**Computed volume per atom and density for crystals of space group P3m1**

Using VASP at the revTPSS level, I obtained the volume per atom and density for 9 crystals of space group P3m1, as tabulated below. Unlike the other columns, the mean atomic mass requires no calculation and is derived from the formula alone.

```
crystal    mean atomic mass (u)  volume per atom (Å³)  density (g/cm³)
CsLiSO                    46.98                  26.0             3.01
Ga2PN                     46.11                  15.7             4.88
Ga2AsN                    57.09                  16.7             5.66
Ga2SbN                    68.80                  17.9             6.39
TaNbSi2C4                 47.26                  12.3             6.40
GaIn2N3                   56.90                  14.4             6.56
LuYO3                     62.37                  13.0             7.97
LaLuO3                    72.38                  14.4             8.35
WMo7N8                    60.47                  10.0             9.99
```

As a rule, though not without exceptions, the crystals with a higher density are those whose volume per atom is smaller. Compare LaLuO3 and TaNbSi2C4. The density of LaLuO3 is higher (8.35 g/cm³ against 6.40 g/cm³), but its volume per atom is larger (14.4 Å³ against 12.3 Å³), contrary to the tendency. Density is the mean atomic mass divided by the volume per atom. Thus LaLuO3, with a mean atomic mass of 72.38 u against 47.26 u for TaNbSi2C4, ends up denser although it has the larger volume per atom. Down the group, the volume per atom grows at each step: Ga2PN 15.7 Å³, Ga2AsN 16.7 Å³, Ga2SbN 17.9 Å³. At the upper end of the volume per atom values lies CsLiSO with 26.0 Å³. At the lower end lies WMo7N8 with 10.0 Å³.